Here are the band gap, effective hole mass and effective electron mass of 11 crystals that contain nitrogen, as obtained from PW91 calculations with SIESTA 5.4.2. Before these calculations, the structures had been relaxed with PBEsol.

```
crystal           band gap (eV)  hole mass (mₑ)  electron mass (mₑ)
GaInB2N4 (I-4)              2.8            1.11               0.448
SiGe3Sn2N8 (Cm)             1.1            0.85               0.167
SiGe4SnN8 (R3m)             1.5            0.73               0.508
ScGaN2 (R-3m)               1.4            0.63               0.506
Lu3InN4 (C2/m)              0.8            0.52               0.315
Sc4AlInN6 (C2/m)            0.9            0.48               0.404
Y2Sc2Al3N7 (Cm)             0.9            0.47               0.406
Sr3AsN (Pnma)               0.7            0.44               0.140
YScAlN3 (C2/m)              0.4            0.39               0.282
AlB2PN2 (P3m1)              0.8            0.38               0.533
YSc2InN4 (Cmme)             0.7            0.36               0.261
```

There is a tendency for the effective hole mass to be larger where the band gap is larger. Y2Sc2Al3N7 has a larger band gap than Lu3InN4 (0.9 eV vs. 0.8 eV), yet the effective hole mass of Y2Sc2Al3N7 is smaller: 0.47 mₑ vs. 0.52 mₑ.

Of all entries, GaInB2N4 has the largest effective hole mass (1.11 mₑ), while the effective hole mass of YSc2InN4 is smallest (0.36 mₑ). Averaged over the 3 entries that contain yttrium, the effective hole mass is 0.41 mₑ. The remaining crystals average 0.64 mₑ.